The table below lists the longitudinal speed of sound, Young's modulus, Poisson's ratio and elastic constant C11 of 9 crystals that contain titanium, and every value in it was calculated with PET-OMAD-S in UPET 0.3.1.

| crystal | longitudinal speed of sound (km/s) | Young's modulus (GPa) | Poisson's ratio | C11 (GPa) |
|---|---|---|---|---|
| ZrTi2CN2 (I4/mmm) | 8.739 | 391.13 | 0.23 | 441.4 |
| TiAu (P4/nmm) | 4.412 | 179.11 | 0.30 | 195.7 |
| TiWC (P3m1) | 5.782 | 269.88 | 0.31 | 428.8 |
| TiAl7Rh3W (P312) | 5.700 | 158.61 | 0.32 | 227.3 |
| TiO2 (rutile) | 8.820 | 229.43 | 0.32 | 241.0 |
| Ti2GaCu (P4/mmm) | 5.166 | 115.33 | 0.34 | 141.2 |
| TiGeSnC (P3m1) | 4.720 | 77.31 | 0.36 | 111.8 |
| TiNbN2 (R3m) | 7.024 | 130.59 | 0.40 | 272.5 |
| TiAl2 (fluorite) | 5.444 | 38.94 | 0.40 | 81.2 |

In most cases, the crystal with the higher Poisson's ratio of a pair is also the one whose Young's modulus is lower, so one property tends to fall as the other rises. An exception can be found in TiNbN2 and TiGeSnC. With 0.40, TiNbN2 has a higher Poisson's ratio than TiGeSnC with 0.36, yet its Young's modulus (130.59 GPa) is higher than the Young's modulus of TiGeSnC (77.31 GPa). If we separate the crystals that contain carbon from the others, we find a mean Poisson's ratio of 0.30 for these 3 and 0.35 for the remaining ones.